The shear modulus, Debye temperature, minimum optical phonon frequency and effective electron mass of 11 crystals of three elements were computed with r2SCAN+D3(BJ)-ATM. The unnamed code was used for all runs, and the table shows the results.

```
crystal   structure  shear modulus (GPa)  elastic Debye temperature (K)  min. optical phonon at Γ (cm⁻¹)  electron mass (mₑ)
LiAuO        I4/mmm                 26.5                          240.0                             52.9               0.390
In4SbP3       P-43m                 30.3                          268.7                             56.3               0.044
Al3Sb2As       P3m1                 34.9                          321.8                             35.4               0.214
Al2SbAs        P3m1                 37.7                          342.3                             38.6               0.142
SnSiO4        F-43m                 24.1                          363.1                           -119.8               0.510
ScInN2         P3m1                 50.0                          419.7                            127.3               0.218
TiSiO4        F-43m                 27.4                          468.1                            -39.2               3.767
Al3AsP2        P3m1                 49.5                          498.4                             83.1               0.322
ScInO3          R3c                 76.7                          532.8                            146.6               0.405
ScAlO3          R3c                111.4                          808.3                            243.4               3.165
Si3SnO8        Immm                163.4                          897.5                             64.7               0.367
```

Of all crystals in the table, Si3SnO8 has the highest shear modulus and SnSiO4 the lowest. As a tendency, the minimum optical phonon frequency is higher in crystals whose shear modulus is higher. Al3Sb2As and LiAuO break the tendency. With 34.9 GPa, Al3Sb2As has a higher shear modulus than LiAuO, which has 26.5 GPa. Yet the minimum optical phonon frequency of Al3Sb2As, 35.4 cm⁻¹, is lower than that of LiAuO, 52.9 cm⁻¹. The phonon table lists imaginary frequencies as negative numbers. Such a frequency shows that the structure is not stable in this form.